## Calculated band gap and density of crystals of space group P-4m2 that contain chlorine

For 6 crystals of space group P-4m2 that contain chlorine, the band gap and density were calculated with PBE, using GPAW, and are collected in the table.

```
crystal       band gap (eV)  density (g/cm³)
Cs2Li2BrCl3           4.580            3.139
Ba2HCl2F              3.935            4.222
Cs2Pb2Br3Cl3          1.907            4.204
CuAgCl2               0.328            4.269
Ni2PCl                0.000            4.787
Cu2NCl                0.000            4.855
```

In general, the band gap is smaller where the density is higher. One exception is given by Ba2HCl2F and Cs2Pb2Br3Cl3, with values of density of 4.222 g/cm³ and 4.204 g/cm³ and values of band gap of 3.935 eV and 1.907 eV. Here the crystal with the higher density, Ba2HCl2F, has the larger band gap.

With PBE, band gaps are usually obtained smaller than measured.